### Calculated gap between filled and empty levels and maximum atomic spin moment of point defects in crystals that contain fluorine

This table gives the gap between filled and empty levels and maximum atomic spin moment for 6 point defects in crystals that contain fluorine. The values come from calculations with PBE, done in CP2K. All structures had first been relaxed with PBEsol.

| crystal | crystal structure | defect | gap between filled and empty levels (eV) | max. spin moment of an atom (μB) |
|---|---|---|---|---|
| KMnF3 | cubic perovskite | Cs-doped, cell of 40 atoms | 2.8 | 4.822 |
| CaF2 | Pnma | F vacancy (3-fold site), cell of 23 atoms | 0.8 | 0.305 |
| RbKAlAgF6 | F-43m | F vacancy, cell of 39 atoms | 0.4 | 0.678 |
| Tl2SiF6 | Fm-3m | F vacancy, cell of 35 atoms | 0.4 | 0.530 |
| CaPbF4 | R-3m | In-doped, −1% biaxial strain in the (0001) plane, cell of 24 atoms | 0.3 | 0.826 |
| PbF2 | Immm | 6.25% O, +1.6% biaxial strain in the (110) plane | 0.2 | 0.511 |

The data give no clear trend between the maximum atomic spin moment and the gap between filled and empty levels. The gap between filled and empty levels of Cs-doped KMnF3 is 2.8 eV, the largest in the table. The gap between filled and empty levels of PbF2 with 6.25% O is 0.2 eV, the smallest.